Computed density and volume per atom across crystals of space group Fm-3m

Here we look at 8 crystals of space group Fm-3m. Their density and volume per atom were calculated in VASP 6.6.1 with PBE, and the table below shows the results. Keep in mind that the mean atomic mass needs no calculation at all: the formula alone determines it.

| crystal | density (g/cm³) | mean atomic mass (u) | volume per atom (Å³) |
|---|---|---|---|
| MnCl3 | 3.4 | 40.3 | 19.82 |
| Sr3B | 3.4 | 68.4 | 33.04 |
| AgSiBr6 | 3.5 | 76.9 | 36.31 |
| Al7Ir | 5.2 | 47.6 | 15.34 |
| Zn2CdH6 | 5.3 | 27.7 | 8.70 |
| V3F | 5.5 | 43.0 | 12.95 |
| CoSn3 | 7.8 | 103.8 | 22.02 |
| MoBi3 | 11.7 | 180.7 | 25.76 |

On the whole, the mean atomic mass rises along with the volume per atom: where the volume per atom is larger, the mean atomic mass is usually higher too. Contrary to this tendency, Sr3B has a larger volume per atom than CoSn3 (33.04 Å³ against 22.02 Å³), while its mean atomic mass is lower (68.4 u against 103.8 u). A further exception is AgSiBr6. Its volume per atom of 36.31 Å³ is larger than that of MoBi3, which has 25.76 Å³, but its mean atomic mass is lower, at 76.9 u compared with 180.7 u. The volume per atom ranges from 8.70 Å³ for Zn2CdH6 up to 36.31 Å³ for AgSiBr6.